### Table of degree of spin polarisation near the Fermi level and density of states near the Fermi level for crystals that contain copper

This exercise uses 6 crystals that contain copper. Their degree of spin polarisation near the Fermi level and density of states near the Fermi level come from calculations with rSCAN in GPAW 26.7.0. Before these calculations, the structures had been relaxed with PBE. The mean atomic mass needs no calculation of the crystal. The formula is enough.

\begin{tabular}{lrrrr}
\hline
crystal & structure & degree of spin polarisation (\%) & DOS within 0.2 eV of the Fermi level (states/eV per atom) & mean atomic mass (u) \\
\hline
CoCu & WC type & 45 & 0.525 & 61.2 \\
Mn3CuAu2Sn2 & Amm2 & 44 & 0.539 & 107.5 \\
CoCu2 & I4/mmm & 60 & 0.678 & 62.0 \\
CoNiCu2 & P3m1 & 58 & 0.712 & 61.2 \\
Cu2Rh & I4/mmm & 40 & 0.810 & 76.7 \\
Co3Ni2Cu & P-3m1 & 68 & 0.875 & 59.6 \\
\hline
\end{tabular}

The degree of spin polarisation near the Fermi level ranges from 40 % for Cu2Rh to 68 % for Co3Ni2Cu. The mean atomic mass and the degree of spin polarisation near the Fermi level mostly move in opposite ways. A crystal with a higher mean atomic mass usually has a lower degree of spin polarisation near the Fermi level. The trend has exceptions. One is CoCu2. Its mean atomic mass is 62.0 u, above the 61.2 u of CoCu. But its degree of spin polarisation near the Fermi level, 60 %, is higher than the 45 % of CoCu. A similar mean atomic mass does not mean a similar degree of spin polarisation near the Fermi level. CoCu and CoCu2 show this. Their mean atomic mass values are 61.2 u and 62.0 u. Their degree of spin polarisation near the Fermi level values are 45 % and 60 %.